For 8 crystals that contain germanium, the density and mean nearest-neighbour distance were calculated at the WC level using GPAW 26.7.0. The results are collected in the following table. Note on the columns: the mean atomic mass is obtained from the formula, not from the calculations.

| crystal | density (g/cm³) | mean atomic mass (u) | mean nearest-neighbour distance (Å) |
|---|---|---|---|
| Sc2GeTe2Se2 (I-4m2) | 5.44 | 82 | 2.7529 |
| Fe6SiGe2 (P-62m) | 7.88 | 56 | 2.3652 |
| NaBe2Ge2 (P4/nmm) | 4.01 | 37 | 2.4676 |
| Ge2Sn2TeSe3 (P4/mmm) | 6.15 | 93 | 2.9230 |
| SrNi2Ge2 (I4/mmm) | 6.67 | 70 | 2.5346 |
| HfGeO3 (cubic perovskite) | 7.35 | 60 | 2.2049 |
| HfNbGe4 (F222) | 9.34 | 94 | 2.6669 |
| Si5Ge (P-3m1) | 2.87 | 36 | 2.3648 |

In general, the higher the mean atomic mass, the larger the mean nearest-neighbour distance, although the trend is not strict. An exception: HfGeO3 has a higher mean atomic mass than NaBe2Ge2 (60 u and 37 u), but the mean nearest-neighbour distance of HfGeO3, 2.2049 Å, is smaller than that of NaBe2Ge2, 2.4676 Å. Reading down the mean nearest-neighbour distance column, the largest value is that of Ge2Sn2TeSe3, 2.9230 Å, and the smallest value is that of HfGeO3, 2.2049 Å.